Calculations with WC in FLEUR gave the maximum atomic spin moment, density of states near the Fermi level and degree of spin polarisation near the Fermi level shown here. The set covers 6 crystals of space group P-3m1. Structures come from an earlier relaxation with PBE. Mean atomic mass comes from the formula, not from the calculations.

```
crystal,max. spin moment of an atom (μB),DOS within 0.2 eV of the Fermi level (states/eV per atom),degree of spin polarisation (%),mean atomic mass (u)
FeCo5,2.421,1.11,66.27,58.42
Cr2CN,0.894,0.89,38.51,32.50
Fe2Ni3,2.519,1.17,62.59,57.55
CrFeAs2,2.466,0.65,39.21,64.42
FeNi3Si2,0.903,0.58,8.73,48.02
Fe2Ni,2.535,1.26,62.27,56.79
```

A larger maximum atomic spin moment usually goes with a higher density of states near the Fermi level in this table. Compare CrFeAs2 and FeCo5. CrFeAs2 has the larger maximum atomic spin moment, 2.466 μB against 2.421 μB. Its density of states near the Fermi level, 0.65 states/eV per atom, is still lower than the 1.11 states/eV per atom of FeCo5. Cr2CN and FeNi3Si2 nearly match in maximum atomic spin moment (0.894 μB, 0.903 μB). In density of states near the Fermi level they are well apart (0.89 states/eV per atom, 0.58 states/eV per atom).